# Point defects in crystals that contain vanadium, computed density of states near the Fermi level and maximum atomic spin moment

Calculated density of states near the Fermi level and maximum atomic spin moment for 8 point defects in crystals that contain vanadium follow. Method: r2SCAN+rVV10, program: the unnamed code. Geometry came from a prior r2SCAN relaxation.

| crystal | crystal structure | defect | DOS within 0.4 eV of the Fermi level (states/eV per atom) | max. spin moment of an atom (μB) |
|---|---|---|---|---|
| V3Al2WC2 | P3m1 | Mn-doped, cell of 32 atoms | 0.53 | 2.8 |
| NbV3O8 | Cmmm | O interstitial, cell of 25 atoms | 0.20 | 1.3 |
| VWN2 | Imm2 | Mn-doped, cell of 32 atoms | 0.40 | 3.5 |
| VRu | CsCl type | Mn-doped, cell of 32 atoms | 0.95 | 3.9 |
| VCrO3 | R3c | Cd-doped, cell of 40 atoms | 0.24 | 2.3 |
| V2O3 | R-3c | Mn-doped, cell of 40 atoms | 0.45 | 4.0 |
| VAlCo2 | Heusler | V vacancy, cell of 31 atoms | 0.48 | 1.0 |
| Sr2VO4 | I4/mmm | Fe-doped, cell of 35 atoms | 0.19 | 3.8 |

In this set, maximum atomic spin moment does not follow density of states near the Fermi level in any clear way. Mean density of states near the Fermi level: 0.27 states/eV per atom for the 4 crystals that contain oxygen, 0.59 states/eV per atom for the rest.